Calculated values of work function and density of states near the Fermi level follow for 17 films that contain carbon. Method: PBEsol. Program: Quantum ESPRESSO. The structures used here were relaxed in advance at the PBE level.

```
crystal,crystal structure,film,work function (eV),DOS within 0.2 eV of the Fermi level (states/eV per atom)
HfC(001),–,"9 Å, Hf at the surface",4.062,0.16
ZrTiC2(010),Pmmn,9.1 Å,4.244,0.18
HfTiCN(110),P4/mmm,9.0 Å,3.328,0.26
TiTaNbC3(110),I4mm,8.9 Å,3.838,0.26
Si2GeC(11-20),R3m,6.9 Å,4.517,0.30
Hf2CN(010),Pmmn,4.6 Å,2.636,0.34
Ta3CN2(010),Amm2,18.5 Å,4.522,0.35
TiC(110),rock salt,12.3 Å,3.981,0.36
TaC(110),rock salt,11.1 Å,4.187,0.37
NbC(001),rock salt,6.7 Å,3.603,0.41
Nb3Mo2C5(001),–,"11 Å, Mo at the surface",4.389,0.52
HfTiC2(10-10),R-3m,5.5 Å,4.012,0.65
Mo3P2C(11-20),–,"10 Å, C at the surface",4.165,0.66
Nb4W2C3(10-10),–,"8 Å, W at the surface",4.136,0.75
TiNbC(11-20),P3m1,7.7 Å,3.349,0.84
Nb2C(10-10),–,"8 Å, Nb at the surface",3.381,0.87
V2CN(110),P4/mmm,6.2 Å,4.084,0.90
```

No clear pattern links the work function to the density of states near the Fermi level among these crystals. At the top of the range in density of states near the Fermi level stands V2CN(110), with 0.90 states/eV per atom. At the bottom stands HfC(001), with 0.16 states/eV per atom.